I calculated the mean nearest-neighbour distance and formation energy of 9 crystals that contain titanium with PBE, using GPAW 26.7.0, and put the results in the table below.

```json
[
  {"crystal": "CeTi2Sn2Sb (P4mm)", "mean nearest-neighbour distance (Å)": 2.98, "formation energy (eV/atom)": -0.2619},
  {"crystal": "Ti7V (P-6m2)", "mean nearest-neighbour distance (Å)": 2.83, "formation energy (eV/atom)": 0.0609},
  {"crystal": "Ti4NbW2MoSi8 (Amm2)", "mean nearest-neighbour distance (Å)": 2.60, "formation energy (eV/atom)": -0.3523},
  {"crystal": "Ti2NbSi6 (C222)", "mean nearest-neighbour distance (Å)": 2.58, "formation energy (eV/atom)": -0.5580},
  {"crystal": "TiNi2Ge (Pmmn)", "mean nearest-neighbour distance (Å)": 2.50, "formation energy (eV/atom)": -0.5070},
  {"crystal": "TiNbSiC (P4/mmm)", "mean nearest-neighbour distance (Å)": 2.37, "formation energy (eV/atom)": -0.1695},
  {"crystal": "BaSrZrTiO6 (F-43m)", "mean nearest-neighbour distance (Å)": 2.18, "formation energy (eV/atom)": -3.1778},
  {"crystal": "HfTiO4 (Cmmm)", "mean nearest-neighbour distance (Å)": 2.00, "formation energy (eV/atom)": -3.1863},
  {"crystal": "CaTiO3 (R-3)", "mean nearest-neighbour distance (Å)": 1.97, "formation energy (eV/atom)": -3.0947}
]
```

The mean nearest-neighbour distance ranges from 1.97 Å for CaTiO3 up to 2.98 Å for CeTi2Sn2Sb. Crystals with a larger mean nearest-neighbour distance mostly have a higher formation energy as well, though not in every case. It doesn't hold for every pair. For Ti4NbW2MoSi8 I get a mean nearest-neighbour distance of 2.60 Å and a formation energy of -0.3523 eV/atom, for TiNbSiC a mean nearest-neighbour distance of 2.37 Å and a formation energy of -0.1695 eV/atom, so Ti4NbW2MoSi8 has the larger mean nearest-neighbour distance but its formation energy is lower.